The following table presents calculated values of the lattice parameter a and density of states near the Fermi level for 7 crystals of space group I4mm that contain iridium. The calculations were performed in the unnamed plane-wave code with r2SCAN. It should be kept in mind that the mean atomic mass follows from the formula and is therefore not an outcome of the calculations.

| crystal | a (Å) | DOS within 0.2 eV of the Fermi level (states/eV per atom) | mean atomic mass (u) |
|---|---|---|---|
| TiAlIr | 2.9399 | 0.74 | 89.0 |
| BaSrIrO4 | 3.9590 | 0.52 | 68.7 |
| Al6CuIrMo | 4.0254 | 0.38 | 57.1 |
| SrIrGe3 | 4.4782 | 0.33 | 99.5 |
| LaIrSi3 | 4.2866 | 0.30 | 83.1 |
| LaIrGe3 | 4.4507 | 0.29 | 109.8 |
| ScIrSi3 | 4.0661 | 0.27 | 64.3 |

On the whole, the lattice parameter a is smaller where the density of states near the Fermi level is higher. Compared with ScIrSi3, SrIrGe3 has the higher density of states near the Fermi level (0.33 states/eV per atom against 0.27 states/eV per atom) and nevertheless the larger lattice parameter a (4.4782 Å against 4.0661 Å), contrary to the tendency. The lattice parameter a ranges from 2.9399 Å for TiAlIr to 4.4782 Å for SrIrGe3.